This entry covers 9 crystals of three elements. Their volume per atom and density of states near the Fermi level were calculated with PBEsol+U, using VASP. The mean atomic mass is given for reference. It follows from the formula alone.

```
crystal,structure,volume per atom (Å³),DOS within 0.2 eV of the Fermi level (states/eV per atom),mean atomic mass (u)
LuZrHf2,Pmm2,22.862,0.78,155.8
YTiSi,P4/nmm,19.955,1.09,55.0
LuTiSi,P4/nmm,18.884,0.90,83.6
LuWO4,Cmmm,12.512,0.47,70.5
SrMoO3,cubic perovskite,12.465,0.35,46.3
CrPbO3,cubic perovskite,11.401,0.43,61.4
NbMoO4,Cmmm,11.343,0.49,42.1
LaVO3,cubic perovskite,11.332,0.54,47.6
TiWO4,I-4m2,11.049,0.32,49.3
```

The density of states near the Fermi level and the volume per atom tend to rise together. Some crystals do not follow this. LaVO3 has a higher density of states near the Fermi level than SrMoO3, at 0.54 states/eV per atom against 0.35 states/eV per atom. Yet its volume per atom is smaller, at 11.332 Å³ against 12.465 Å³.